# Crystals that contain gallium: effective electron mass and effective hole mass

For 12 crystals that contain gallium, effective electron mass and effective hole mass were calculated with LDA using GPAW. The results are listed below. Before the calculations, each structure was relaxed with PBE+D3(BJ). Unlike the other columns, mean atomic mass follows from the formula alone.

| crystal | electron mass (mₑ) | mean atomic mass (u) | hole mass (mₑ) |
|---|---|---|---|
| Ga2TeSe (Cm) | 0.081 | 86.50 | 0.14 |
| GaSe (P6_3/mmc) | 0.091 | 74.35 | 0.17 |
| Ga3InSe3S (P3m1) | 0.095 | 74.12 | 0.18 |
| AlGa2InSe4 (P3m1) | 0.101 | 74.64 | 0.23 |
| Ga4TeSe2S (P3m1) | 0.086 | 74.56 | 0.23 |
| GaInS2 (P3m1) | 0.136 | 62.17 | 0.24 |
| Ga2SeS (P-6m2) | 0.137 | 62.62 | 0.25 |
| GaInS2 (P-6m2) | 0.140 | 62.17 | 0.29 |
| Ga2In4Se3S3 (Cm) | 0.225 | 77.65 | 0.35 |
| GaS (P6_3/mmc) | 0.590 | 50.89 | 0.36 |
| Al3Ga5S8 (P3m1) | 0.640 | 42.88 | 0.48 |
| GaAuBr4 (C2/m) | 0.468 | 97.72 | 2.75 |

At the top of the effective hole mass range is GaAuBr4 with 2.75 mₑ. At the bottom is Ga2TeSe with 0.14 mₑ. Effective hole mass and effective electron mass tend to rise together: where effective hole mass is larger, effective electron mass is usually larger. Compare Ga4TeSe2S and Ga3InSe3S: Ga4TeSe2S has the larger effective hole mass (0.23 mₑ, 0.18 mₑ), yet its effective electron mass of 0.086 mₑ is smaller than that of Ga3InSe3S, 0.095 mₑ. Whether each of these crystals can actually be made is not settled by calculations of this kind. Some of them exist only on paper.